**Outward shift of the neighbours and maximum shift of a host atom of tin vacancies in crystals that contain tin**

Using VASP 6.6.1 with PBEsol, the outward shift of the neighbours and maximum shift of a host atom were calculated for 14 tin vacancies in crystals that contain tin, and the results are collected in the table below.

| crystal | crystal structure | defect | mean outward shift of neighbours (Å) | max. shift of a host atom (Å) |
|---|---|---|---|---|
| ZrSn2S6 | – | Sn vacancy, sheet, cell of 26 atoms | -0.4 | 2.11 |
| CsRbSnCl6 | F-43m | Sn vacancy, cell of 35 atoms | -0.2 | 0.85 |
| Si4Ge3Sn3 | R3m | Sn vacancy (next to 4 Ge), cell of 29 atoms | -0.7 | 0.81 |
| Si3Ge5Sn2 | Imm2 | Sn vacancy, cell of 29 atoms | -0.5 | 0.64 |
| NaSnSb | P6_3mc | Sn vacancy, cell of 23 atoms | -0.4 | 0.48 |
| LiAg2Sn | Heusler | Sn vacancy, cell of 31 atoms | -0.3 | 0.26 |
| Sn4PbTe5 | I4/mmm | Sn vacancy (site 2 of 2), cell of 29 atoms | 0.0 | 0.18 |
| GeSn4Te4Se | R3m | Sn vacancy (site 3 of 4), cell of 29 atoms | 0.0 | 0.16 |
| Sn3PbO8 | Cmmm | Sn vacancy (site 1 of 2), cell of 23 atoms | 0.1 | 0.12 |
| LaSn3 | Cu3Au type | Sn vacancy, cell of 31 atoms | 0.0 | 0.07 |
| ZnAg6Sn | Pmm2 | Sn vacancy, cell of 31 atoms | -0.1 | 0.07 |
| SnTe | rock salt | Sn vacancy, cell of 31 atoms | 0.0 | 0.04 |
| Nb3Sn | Pm-3n | Sn vacancy, cell of 31 atoms | 0.0 | 0.04 |
| TiNiSn | half-Heusler | Sn vacancy, cell of 23 atoms | 0.0 | 0.02 |

The largest maximum shift of a host atom is found for the Sn vacancy in ZrSn2S6 and the smallest for the Sn vacancy in TiNiSn, with values of 2.11 Å and 0.02 Å. The outward shift of the neighbours and the maximum shift of a host atom tend to move in opposite directions, so a larger outward shift of the neighbours usually comes with a smaller maximum shift of a host atom. The Sn vacancy in Sn4PbTe5 departs from this tendency: its outward shift of the neighbours is larger than that of the Sn vacancy in ZnAg6Sn (0.0 Å against -0.1 Å), yet its maximum shift of a host atom is larger (0.18 Å against 0.07 Å).